**Shear modulus and refractive index of crystals of space group R-3m**

The table lists the shear modulus and refractive index of 8 crystals of space group R-3m. All values were calculated with PBE in the unnamed plane-wave code.

| crystal | shear modulus (GPa) | long-wavelength refractive index |
|---|---|---|
| Sc4InN5 | 128.8 | 3.20 |
| KSbS2 | 23.9 | 2.89 |
| SrPbCl4 | 12.1 | 1.92 |
| AgHF2 | 5.0 | 1.53 |
| SiGe3Sn2N8 | 125.4 | 2.74 |
| LiAlO2 | 99.0 | 1.76 |
| B6Sb | 136.0 | 2.91 |
| AgBiO2 | 19.7 | 2.54 |

Across the table, the shear modulus is highest for B6Sb and lowest for AgHF2. The two values are 136.0 GPa and 5.0 GPa. Crystals with a higher shear modulus tend to have a higher refractive index. One exception concerns LiAlO2 and AgBiO2. Of the two, LiAlO2 has the higher shear modulus, at 99.0 GPa compared with 19.7 GPa. Its refractive index of 1.76 is nevertheless lower than the 2.54 found for AgBiO2.